Table of maximum gap near the Fermi level and change in volume per atom for point defects in crystals that contain oxygen

For 13 point defects in crystals that contain oxygen, the maximum gap near the Fermi level and change in volume per atom were computed with r2SCAN using the unnamed plane-wave code, and the results are collected in the following table.

| crystal | crystal structure | defect | max. gap near the Fermi level (eV) | change in volume (%) |
|---|---|---|---|---|
| LiLa2FeO6 | R-3 | Ba-doped, cell of 40 atoms | 1.2 | 1.01 |
| TiO2 | P6_422 | 5.56% F | 3.8 | 0.94 |
| GeO2 | Pbcn | Li-doped, cell of 24 atoms | 2.3 | 2.02 |
| YGaO3 | P6_3cm | Se-doped, cell of 30 atoms | 2.8 | 5.27 |
| AlBiO3 | R3c | In-doped, cell of 40 atoms | 3.3 | 4.30 |
| MgBi2O6 | P4_2/mnm | Hf-doped, cell of 36 atoms | 0.5 | -0.20 |
| ThO2 | fluorite | F-doped, cell of 24 atoms | 4.7 | 0.67 |
| Ta2O5 | Cmmm | Cl-doped, cell of 28 atoms | 2.9 | 2.88 |
| CaSO4 | Cmcm | Y-doped, cell of 48 atoms | 6.5 | 0.62 |
| Ni2SiO4 | spinel | N-doped, cell of 28 atoms | 1.1 | -0.20 |
| ZnO | rock salt | P-doped, cell of 54 atoms | 0.7 | 2.74 |
| Na2Cu2TeO6 | C2/m | P-doped, cell of 44 atoms | 0.6 | 3.78 |
| KNbO3 | P4mm | F-doped, cell of 40 atoms | 2.0 | -0.36 |

For the crystals listed here, the maximum gap near the Fermi level and the change in volume per atom appear to be unrelated. The smallest maximum gap near the Fermi level was calculated for Hf-doped MgBi2O6, 0.5 eV, whereas Y-doped CaSO4 reaches the largest maximum gap near the Fermi level in the set, 6.5 eV.